# Calculated minimum direct gaps of crystals that contain silicon

Here we consider 18 crystals that contain silicon and report their minimum direct gaps, which were calculated at the PBEsol level with VASP. The geometries were taken from an earlier relaxation with PBE. The mean atomic mass is not a result of the calculations but follows directly from the chemical formula.

```
crystal    structure  mean atomic mass (u)  minimum direct gap (eV)
ZnCdSi2O6         R3                  33.0                     2.87
Y2Si2O7         C2/m                  31.5                     4.71
Hf2TiSiO8       Cmm2                  46.7                     2.06
SiO2          P3_221                  20.0                     5.87
TiSiC2          P3m1                  25.0                     0.93
Si3Ge2            Cm                  45.9                     0.77
Si2GeN4       P2_1/m                  26.4                     3.45
SiGe            Pmma                  50.4                     0.52
Si2Sn           Imm2                  58.3                     0.59
Si4PbC5          R3m                  38.0                     0.91
Si7GeC8         P3m1                  22.8                     3.21
Si7Sn           Pmm2                  39.4                     0.32
ZrSiGeO6          P2                  32.0                     4.49
Zr3Si3N8         P-6                  33.6                     2.08
RuSi           P2_13                  64.6                     0.31
SiGe              Pm                  50.4                     0.27
SiO2          P6_222                  20.0                     5.65
ZrHfSi2O8      I-4m2                  37.8                     4.95
```

At one end of the range stands SiO2 (P3_221), with a minimum direct gap of 5.87 eV, and at the other SiGe (Pm), with 0.27 eV. The mean atomic mass and the minimum direct gap broadly move in opposite directions: where the mean atomic mass is higher, the minimum direct gap is usually smaller. Among the departures from this tendency is ZrHfSi2O8. Its mean atomic mass of 37.8 u exceeds the 25.0 u of TiSiC2, whereas its minimum direct gap (4.95 eV) is larger than the 0.93 eV found for TiSiC2.